Shear modulus and elastic constant C13 of crystals that contain iron

The values below are calculated, not measured. They give the shear modulus and elastic constant C13 of 10 crystals that contain iron, from PET-OMat-S runs in UPET.

\begin{tabular}{lrrr}
\hline
crystal & structure & shear modulus (GPa) & C13 (GPa) \\
\hline
NdFeAgSi3 & P-6m2 & 31 & 59 \\
Ce2FeRuSi2 & P-4m2 & 33 & 43 \\
InFeBi2O6 & R3 & 40 & 52 \\
Sc2FeNiO6 & R3 & 54 & 96 \\
NdFeCuSi3 & P-6m2 & 64 & 76 \\
Fe4Co5Ni & P4/mmm & 68 & 155 \\
CeFeRuP2 & I-4m2 & 84 & 83 \\
MnFeNi4Pt2 & P-4m2 & 89 & 111 \\
YFeNiSi2 & I-4m2 & 91 & 99 \\
Fe5Ni3Pt2 & P4/mmm & 98 & 137 \\
\hline
\end{tabular}

Fe5Ni3Pt2 has the highest shear modulus in the table, 98 GPa. NdFeAgSi3 has the lowest, 31 GPa. As a rule, the shear modulus is higher where the elastic constant C13 is higher. The rule does not always hold. YFeNiSi2 and Fe4Co5Ni are a counterexample. With 155 GPa against 99 GPa, Fe4Co5Ni has the higher elastic constant C13. But its shear modulus is lower: 68 GPa, against 91 GPa for YFeNiSi2. Split the table in two. The 5 crystals that contain nickel have a mean shear modulus of 80 GPa. The remaining ones average 50 GPa.